The table below lists electron affinity, ionisation energy and surface energy for 14 films with (100) faces, all calculated with PBEsol in GPAW.

| crystal | crystal structure | film | electron affinity (eV) | ionisation energy (eV) | surface energy (J/m²) |
|---|---|---|---|---|---|
| BaSrTiO4(100) | I4mm | 3.9 Å | 1.1 | 4.06 | 0.8 |
| Ca4SbAsO(100) | I4mm | 9.1 Å | 2.4 | 2.78 | 0.8 |
| BaCdPF(100) | P4/nmm | 4.3 Å | 2.8 | 3.76 | 0.7 |
| NaLaCd4P4(100) | P2/m | 21.0 Å | 3.5 | 4.34 | 0.5 |
| Al3SbAs2(100) | Imm2 | 4.1 Å | 3.8 | 5.48 | 0.6 |
| AlGa2As2P(100) | I-4m2 | 7.9 Å | 4.1 | 5.14 | 0.8 |
| BaTe3(100) | P-42_1m | 7.9 Å | 4.2 | 5.21 | 0.2 |
| Te5Se(100) | C2 | 11.8 Å | 4.5 | 5.00 | 0.7 |
| TaBiTe4(100) | Pmn2_1 | 5.8 Å | 4.5 | 4.79 | 0.4 |
| ZnO(100) | P4_2/mnm | 11.1 Å | 4.8 | 5.73 | 0.7 |
| TaAs(100) | I4_1md | 3.4 Å | 4.9 | 4.98 | 1.9 |
| NbNO(100) | I4_1md | 7.8 Å | 5.0 | 6.41 | 0.8 |
| TiO2(100) | rutile | 9.2 Å | 5.3 | 7.71 | 0.8 |
| LiAlBr4(100) | Cmmm | 16.8 Å | 5.4 | 6.17 | 0.4 |

The ionisation energy runs from 2.78 eV for Ca4SbAsO(100) up to 7.71 eV for TiO2(100). On the whole, the ionisation energy follows the electron affinity: a crystal with a larger electron affinity usually has a higher ionisation energy. Look at TaAs(100) and Al3SbAs2(100) to see that the rule is not strict: TaAs(100) has a larger electron affinity (4.9 eV against 3.8 eV), but a lower ionisation energy (4.98 eV against 5.48 eV).